This table reports calculated maximum zone-centre phonon frequency without LO shift, minimum optical phonon frequency and volume per atom for 9 crystals that contain boron. The calculations were made with r2SCAN in VASP.

| crystal | structure | max. phonon at Γ, no LO shift (cm⁻¹) | min. optical phonon at Γ (cm⁻¹) | volume per atom (Å³) |
|---|---|---|---|---|
| Sc2BN3 | P-3m1 | 765.82 | -536.5 | 9.4 |
| InCu2BSe4 | I-4 | 520.94 | 60.9 | 20.6 |
| GaBSbAs | R3m | 611.07 | 76.5 | 20.5 |
| B4Sb2AsP | P3m1 | 747.90 | 83.8 | 15.4 |
| AlBAs2 | R3m | 638.03 | 95.9 | 18.3 |
| AgBO2 | I-42d | 963.92 | 108.1 | 9.3 |
| LaB2 | I4/mmm | 1120.48 | 118.0 | 19.3 |
| InBP2 | P-4m2 | 645.43 | 128.9 | 17.8 |
| VBO3 | R-3c | 1193.21 | 250.6 | 9.0 |

Among these crystals, the volume per atom reaches its maximum of 20.6 Å³ for InCu2BSe4 and its minimum of 9.0 Å³ for VBO3. As a tendency, the volume per atom and the maximum zone-centre phonon frequency without LO shift run in opposite directions: the crystals whose volume per atom is larger mostly have a maximum zone-centre phonon frequency without LO shift that is lower. Compared with B4Sb2AsP, LaB2 has a larger volume per atom, 19.3 Å³ against 15.4 Å³. Its maximum zone-centre phonon frequency without LO shift, however, is higher: 1120.48 cm⁻¹ for LaB2 and 747.90 cm⁻¹ for B4Sb2AsP. The phonon frequencies are tabulated below. By the usual convention, a negative value marks an imaginary frequency, which indicates that the structure is not stable in this arrangement.